Listed below are the volume per atom and density of 8 crystals of space group F222, as calculated with PBE in CP2K. Mean atomic masses are derived from the formulas and do not come from the calculations.

| crystal | volume per atom (Å³) | density (g/cm³) | mean atomic mass (u) |
|---|---|---|---|
| HfNiSi2Ge2 | 15.764 | 7.700 | 73.10 |
| YTaGa2As2 | 18.658 | 8.294 | 93.19 |
| ScTaPb4 | 25.644 | 11.383 | 175.78 |
| Ta2Si3Ge | 16.520 | 8.691 | 86.46 |
| TiNbGe4 | 16.526 | 7.223 | 71.88 |
| ScTaGa2As2 | 17.343 | 8.222 | 85.87 |
| TiMoSi4 | 13.876 | 5.109 | 42.69 |
| TiVGe4 | 15.695 | 6.865 | 64.89 |

At the top end of the volume per atom range stands ScTaPb4 with 25.644 Å³. The bottom end is TiMoSi4 with 13.876 Å³. As a tendency, volume per atom and mean atomic mass rise together. Entries with a larger volume per atom generally show a higher mean atomic mass. Not every pair follows this. TiNbGe4 has a larger volume per atom than HfNiSi2Ge2, 16.526 Å³ against 15.764 Å³, yet its mean atomic mass is lower: 71.88 u against 73.10 u. Averaged over the 4 crystals that contain tantalum, the volume per atom is 19.541 Å³, against 15.465 Å³ for the rest.